## Maximum gap near the Fermi level, distance to the site's neighbours and change in volume per atom computed for point defects in crystals that contain phosphorus

Listed below are 7 point defects in crystals that contain phosphorus with their maximum gap near the Fermi level, distance to the site's neighbours and change in volume per atom, as calculated with PBEsol in the unnamed code.

| crystal | crystal structure | defect | max. gap near the Fermi level (eV) | mean distance to neighbours (Å) | change in volume (%) |
|---|---|---|---|---|---|
| Al2GaInP4 | R3m | Pb-doped, cell of 32 atoms | 0.26 | 2.64 | 2.52 |
| AlGaIn2As2P2 | Cm | Zn-doped, cell of 32 atoms | 0.57 | 2.39 | -1.81 |
| GaInP2 | Pmn2_1 | Zn-doped, cell of 32 atoms | 1.02 | 2.36 | -0.37 |
| Mg2Si2AsP3 | C2 | Te-doped, cell of 32 atoms | 1.03 | 2.72 | 1.79 |
| Al2Ga2As3P | P-4m2 | Si-doped, +0.5% biaxial strain in the (001) plane, cell of 32 atoms | 1.07 | 2.39 | -0.64 |
| AlGaIn2P4 | Cm | 12.5% Si, −2% biaxial strain in the (001) plane | 1.23 | 2.29 | -0.71 |
| Zn2PHO5 | P-1 | Cu-doped, cell of 36 atoms | 1.96 | 2.03 | -0.23 |

The largest maximum gap near the Fermi level was calculated for Cu-doped Zn2PHO5, at 1.96 eV, and the smallest maximum gap near the Fermi level for Pb-doped Al2GaInP4, at 0.26 eV. Crystals with a larger maximum gap near the Fermi level tended to have a smaller distance to the site's neighbours. Not every crystal followed this tendency. Te-doped Mg2Si2AsP3, with a maximum gap near the Fermi level of 1.03 eV, had a larger maximum gap near the Fermi level than Zn-doped AlGaIn2As2P2 (0.57 eV), yet its distance to the site's neighbours of 2.72 Å was larger than the 2.39 Å of Zn-doped AlGaIn2As2P2. For the 4 crystals that contain indium, the mean maximum gap near the Fermi level came to 0.77 eV. The remaining crystals averaged 1.35 eV.